## Computed values of distance to the site's neighbours and maximum gap near the Fermi level for calcium-doped crystals

The table below lists the distance to the site's neighbours and maximum gap near the Fermi level of 9 calcium-doped crystals, as I calculated them with r2SCAN+D3(BJ) in the unnamed plane-wave code.

```
crystal  crystal structure                      defect  mean distance to neighbours (Å)  max. gap near the Fermi level (eV)
GaSb           zinc blende  Ca-doped, cell of 32 atoms                            2.951                                 0.4
InSe                   R3m  Ca-doped, cell of 28 atoms                            2.884                                 0.7
CdS               wurtzite  Ca-doped, cell of 36 atoms                            2.671                                 1.8
ZnTe              wurtzite  Ca-doped, cell of 36 atoms                            2.949                                 1.9
ZnS               wurtzite  Ca-doped, cell of 36 atoms                            2.615                                 2.8
BaO              NiAs type  Ca-doped, cell of 36 atoms                            2.534                                 2.9
LiNbO3                 R3c  Ca-doped, cell of 40 atoms                            2.353                                 3.5
ZrO2                Pca2_1  Ca-doped, cell of 24 atoms                            2.359                                 3.6
LaAlO3                R-3c  Ca-doped, cell of 40 atoms                            2.679                                 4.4
```

The distance to the site's neighbours of Ca-doped GaSb, 2.951 Å, is the largest in the table, and that of Ca-doped LiNbO3, 2.353 Å, is the smallest. Crystals with a larger maximum gap near the Fermi level mostly have a smaller distance to the site's neighbours.

One deviation concerns Ca-doped LaAlO3 and Ca-doped BaO: with 4.4 eV against 2.9 eV, Ca-doped LaAlO3 has the larger maximum gap near the Fermi level, yet its distance to the site's neighbours, 2.679 Å, is larger than the 2.534 Å of Ca-doped BaO. I split the table into the 4 crystals that contain oxygen and the others. The mean distance to the site's neighbours is 2.481 Å for the first group and 2.814 Å for the second.